Calculated values of maximum zone-centre phonon frequency without LO shift, density and volume per atom for 13 crystals that contain phosphorus follow. Method: MACE-MPA-0. Program: MACE. The mean atomic mass is not a calculated result. It follows from the formula.

```
crystal,structure,"max. phonon at Γ, no LO shift (cm⁻¹)",mean atomic mass (u),density (g/cm³),volume per atom (Å³)
ZrP2S6,Fdd2,544,38.4,2.24,28.451
Ga3BiSbP,Cm,328,95.1,5.81,27.210
KIn2PC,P4mm,280,62.3,3.84,26.987
AlBiAsP,P3m1,389,85.5,5.27,26.932
GaIn2As2P,Imm2,309,80.0,5.01,26.532
AlSbP2,P-4m2,342,52.7,3.55,24.661
YAl2Ga2InP6,Cm,412,48.6,3.49,23.145
Al5InAs3P3,Cm,390,47.3,3.44,22.806
LaCoP3,C2/m,460,58.2,4.58,21.106
BeGeAsP,R3m,490,46.9,4.12,18.898
AsP4,I4/mmm,347,39.8,3.73,17.697
Li2AgP,Cmcm,392,38.2,3.76,16.858
Al5AsP2N2,Cm,609,30.0,3.06,16.267
```

For Ga3BiSbP the density is 5.81 g/cm³, the highest density listed. For ZrP2S6 it is 2.24 g/cm³, the lowest density listed. In most cases, the density is higher where the mean atomic mass is higher.

Compare Al5InAs3P3 and Li2AgP: mean atomic mass 47.3 u against 38.2 u, density 3.44 g/cm³ against 3.76 g/cm³. Despite the higher mean atomic mass, Al5InAs3P3 has the lower density. Why Al5InAs3P3 is less dense than Li2AgP despite heavier atoms: they take up more room (22.806 Å³ per atom against 16.858 Å³). The mean atomic mass of ZrP2S6 and of Li2AgP is almost equal, 38.4 u against 38.2 u. The density is not: 2.24 g/cm³ against 3.76 g/cm³. The 3 crystals that contain gallium have a mean density of 4.77 g/cm³, the others one of 3.76 g/cm³.